Computed density of states near the Fermi level and work function for sheets that contain selenium

We report here the density of states near the Fermi level and work function of 9 sheets that contain selenium, each calculated with PBE+D3(BJ) in GPAW.

| crystal | form | DOS within 0.2 eV of the Fermi level (states/eV per atom) | work function (eV) |
|---|---|---|---|
| ZrTiSn2Se8 | 2 layers | 0.23 | 5.7 |
| Hf3TaSe8 | 2 layers | 0.29 | 5.0 |
| NbMoSe4 | single layer | 0.68 | 5.5 |
| NbSe2 | turned 180°, Se over a hollow | 0.86 | 5.6 |
| TaSe2 | turned 180°, Se over a hollow | 0.78 | 5.4 |
| ZrSnTe2Se2 | 2 layers | 0.27 | 5.4 |
| TiSeS | 3 layers | 0.24 | 5.4 |
| TaSeS | 5 layers | 0.48 | 4.9 |
| Cr2SeS2 | parallel, S over S | 0.68 | 5.0 |

Among the crystals listed, the largest work function is found for ZrTiSn2Se8, at 5.7 eV, while TaSeS has the smallest, at 4.9 eV. Comparing the work function with the density of states near the Fermi level across the table reveals no clear trend. For the 3 entries that contain sulfur, the mean work function is 5.1 eV, against 5.4 eV for the others.